Log entry: mean nearest-neighbour distance and surface energy of films with (001) faces that contain molybdenum

Here are mean nearest-neighbour distance and surface energy for 9 films with (001) faces that contain molybdenum. All values come from SevenNet-0 calculations run in SevenNet 0.13.0.

| crystal | crystal structure | film | mean nearest-neighbour distance (Å) | surface energy (J/m²) |
|---|---|---|---|---|
| MoSi2(001) | I4/mmm | 7.8 Å | 2.558 | 1.23 |
| FeMo2(001) | Fmmm | 19.3 Å | 2.516 | 2.70 |
| Fe2MoB4(001) | Immm | 18.8 Å | 1.942 | 2.27 |
| CrMoSi2(001) | P2_1 | 14.1 Å | 2.467 | 1.68 |
| HfMoSi(001) | Pnma | 16.4 Å | 2.600 | 2.28 |
| W2MoSi6(001) | Immm | 14.5 Å | 2.581 | 1.92 |
| W2MoSiGe5(001) | C2 | 20.2 Å | 2.590 | 0.68 |
| MoSiGe(001) | Cmcm | 4.6 Å | 2.491 | 0.94 |
| MoSi(001) | P2_13 | 9.7 Å | 2.553 | 1.68 |

The surface energy of FeMo2(001) is highest in the table at 2.70 J/m², while that of W2MoSiGe5(001) is lowest at 0.68 J/m². Surface energy and mean nearest-neighbour distance look unrelated in this set, at least as far as we can tell from the table.